### Computed maximum zone-centre phonon frequency without LO shift, birefringence, refractive index and band gap for crystals that contain niobium

We calculated the maximum zone-centre phonon frequency without LO shift, birefringence, refractive index and band gap of 15 crystals that contain niobium with PBEsol, running the calculations in VASP. The table gathers the results.

| crystal | max. phonon at Γ, no LO shift (cm⁻¹) | birefringence, extraordinary less ordinary index | long-wavelength refractive index | band gap (eV) |
|---|---|---|---|---|
| Na2TaNbO6 (R-3) | 924.27 | 0.03 | 2.398 | 2.3 |
| KBaHfNbO6 (F-43m) | 846.80 | 0.00 | 2.281 | 2.4 |
| KBaZrNbO6 (F-43m) | 837.62 | 0.00 | 2.315 | 2.3 |
| BaNaHfNbO6 (F-43m) | 867.26 | 0.00 | 2.260 | 2.4 |
| Sr2NbInO6 (Fm-3m) | 847.11 | 0.00 | 2.152 | 3.7 |
| Ba2YNbO6 (Fm-3m) | 798.59 | 0.00 | 2.208 | 3.0 |
| NbAg3Se4 (P-43m) | 282.37 | 0.00 | 2.464 | 1.4 |
| NbFeBi (half-Heusler) | 249.52 | 0.00 | 5.119 | 0.6 |
| KNbO3 (cubic perovskite) | 487.04 | 0.00 | 2.556 | 1.5 |
| SrNb2O6 (P4/mmm) | 854.38 | -0.03 | 2.468 | 1.5 |
| KLiNb2O6 (R3) | 904.49 | -0.10 | 2.299 | 2.7 |
| ScNbO4 (I-4m2) | 654.98 | -0.14 | 2.301 | 2.1 |
| CsKNb2O6 (R3m) | 842.54 | -0.15 | 2.295 | 2.6 |
| NbAlO4 (P-4m2) | 735.72 | -0.38 | 2.475 | 2.2 |
| ScNbO4 (P-4m2) | 658.75 | -0.40 | 2.620 | 1.8 |

Scanning the refractive index column, you will find the largest value for NbFeBi, at 5.119, and the smallest for Sr2NbInO6, at 2.152. As a rough rule, crystals with a higher refractive index tend to have a smaller band gap. The trend breaks for ScNbO4 (P-4m2) and NbAg3Se4: ScNbO4 (P-4m2) has a higher refractive index (2.620, against 2.464 for NbAg3Se4), but the band gap of ScNbO4 (P-4m2) is larger, at 1.8 eV against 1.4 eV.